VASP calculations with PBEsol gave the density of states near the Fermi level, distance to the site's neighbours and change in volume per atom of the 9 point defects in crystals that contain nitrogen set out in the table.

\begin{tabular}{lrrrrr}
\hline
crystal & crystal structure & defect & DOS within 0.4 eV of the Fermi level (states/eV per atom) & mean distance to neighbours (Å) & change in volume (\%) \\
\hline
Nb2N & P-31m & 16.7\% Ta & 0.4 & 2.138 & -0.07 \\
Hf2CN & R-3m & 6.25\% Zr & 0.2 & 2.301 & 0.26 \\
LuTiN2 & P4/mmm & C-doped, cell of 32 atoms & 0.3 & 2.210 & 0.51 \\
Ga4As3N & P-43m & Se-doped, cell of 32 atoms & 0.1 & 2.525 & 0.61 \\
TiWN2 & P-6m2 & 12.5\% C & 0.3 & 2.156 & 0.71 \\
ZrTiN2 & P-6m2 & 25\% Hf & 0.3 & 2.205 & 2.57 \\
W3Mo5N8 & P-6m2 & 12.5\% P & 0.4 & 2.440 & 4.82 \\
HfTi2N3 & P-3m1 & 16.7\% Se & 0.4 & 2.685 & 11.22 \\
Hf3NbN4 & Pm-3m & 25\% Se & 0.5 & 2.925 & 42.97 \\
\hline
\end{tabular}

The change in volume per atom is largest for Hf3NbN4 with 25% Se (42.97 %) and smallest for Nb2N with 16.7% Ta (−0.07 %). On the whole, crystals with a larger distance to the site's neighbours also have a larger change in volume per atom. The tendency is not without exceptions. Compare Hf2CN with 6.25% Zr and TiWN2 with 12.5% C. Although Hf2CN with 6.25% Zr has the larger distance to the site's neighbours (2.301 Å, with 2.156 Å for TiWN2 with 12.5% C), its change in volume per atom is smaller, at 0.26 % against 0.71 %. Taking only the 3 crystals that contain hafnium gives a mean change in volume per atom of 18.15 %. The rest of the table gives 1.52 %.